The table below holds the density of states near the Fermi level and substitution energy of 9 point defects in crystals that contain silver, obtained from PBEsol calculations performed in GPAW.

\begin{tabular}{lrrrr}
\hline
crystal & crystal structure & defect & DOS within 0.4 eV of the Fermi level (states/eV per atom) & substitution energy (eV) \\
\hline
LaAgPb5 & P4/mmm & Hf-doped, cell of 28 atoms & 0.6 & 2.9 \\
MgZnAg6 & P4/mmm & Cd-doped, cell of 32 atoms & 0.3 & 0.5 \\
Li3Ag & P6\_3/mmc & Cu-doped, cell of 24 atoms & 0.3 & 0.2 \\
InAgSe2 & R-3m & Pb-doped, cell of 28 atoms & 0.3 & 0.1 \\
RbAgF3 & I4/mcm & Cs-doped, cell of 30 atoms & 0.3 & -0.1 \\
Ag3As & P6\_3cm & Ge-doped, cell of 24 atoms & 0.2 & -0.2 \\
AgAu & R-3m & Cd-doped, cell of 32 atoms & 0.3 & -0.3 \\
Li3Mg3Ag2 & Amm2 & Sn-doped, cell of 32 atoms & 0.4 & -0.5 \\
TiAg & P4/nmm & Pd-doped, cell of 32 atoms & 0.6 & -0.7 \\
\hline
\end{tabular}

The data give no clear link between the substitution energy and the density of states near the Fermi level. With 2.9 eV, Hf-doped LaAgPb5 shows the highest substitution energy. Pd-doped TiAg shows the lowest, with -0.7 eV. The defects considered carry no charge. Their energies are given for atoms exchanged with the pure elements.